The values below are calculated with rev-vdW-DF2 in VASP 6.6.1 and cover the density of states near the Fermi level, lattice parameter c and mean nearest-neighbour distance of 6 crystals of space group P6_3/mmc that contain phosphorus. Unlike the other columns, the mean atomic mass comes directly from the formula rather than from the calculations.

| crystal | mean atomic mass (u) | DOS within 0.2 eV of the Fermi level (states/eV per atom) | c (Å) | mean nearest-neighbour distance (Å) |
|---|---|---|---|---|
| Mn2BiP2 | 76.2 | 0.8 | 18.4059 | 2.403 |
| Cr2SbP2 | 57.5 | 1.0 | 17.9002 | 2.385 |
| W2SbP2 | 110.3 | 0.7 | 18.9607 | 2.517 |
| Mn2SbP2 | 58.7 | 0.6 | 17.6612 | 2.371 |
| Mn2AsP2 | 49.3 | 0.7 | 16.8426 | 2.299 |
| Mn2PbP2 | 75.8 | 0.6 | 18.5890 | 2.387 |

The mean nearest-neighbour distance and the density of states near the Fermi level show no clear relation in this table. Along Mn2AsP2 0.7 states/eV per atom, Mn2SbP2 0.6 states/eV per atom, Mn2BiP2 0.8 states/eV per atom, one element descends its group, while the density of states near the Fermi level follows no consistent direction.